# Table of volume per atom, band gap and density of states near the Fermi level for crystals of space group P3m1

The table lists the volume per atom, band gap and density of states near the Fermi level of 15 crystals of space group P3m1, calculated with PW91 in GPAW 26.7.0.

```
crystal     volume per atom (Å³)  band gap (eV)  DOS within 0.2 eV of the Fermi level (states/eV per atom)
Zr3TaAl2C2                16.520           0.00                                                        0.4
AlCuAg                    15.317           0.00                                                        0.3
InCuAuSb                  21.406           0.00                                                        0.3
InAgAuSb                  23.729           0.00                                                        0.4
TaSiC2                    12.435           0.00                                                        0.3
CuAgPt                    15.171           0.00                                                        0.4
CoNiRuSi6                 13.870           0.00                                                        0.4
Ge3Sn                     26.834           0.00                                                        0.2
NbSiC2                    12.387           0.00                                                        0.4
Ge3C                      19.363           0.00                                                        0.3
AuPdSnSb                  22.457           0.00                                                        0.4
Si2SnC5                   11.083           0.00                                                        0.1
NiPtRuSi6                 15.108           0.00                                                        0.3
AgPdSnSb                  22.606           0.00                                                        0.4
NiPdRuSi6                 15.050           0.00                                                        0.3
```

The largest volume per atom belongs to Ge3Sn, the smallest to Si2SnC5. No clear trend links density of states near the Fermi level and volume per atom across these crystals. The 6 crystals that contain silicon have a mean volume per atom of 13.322 Å³, the others one of 20.378 Å³. Calculations of this kind do not show whether all of these crystals can be made, and some exist only on paper.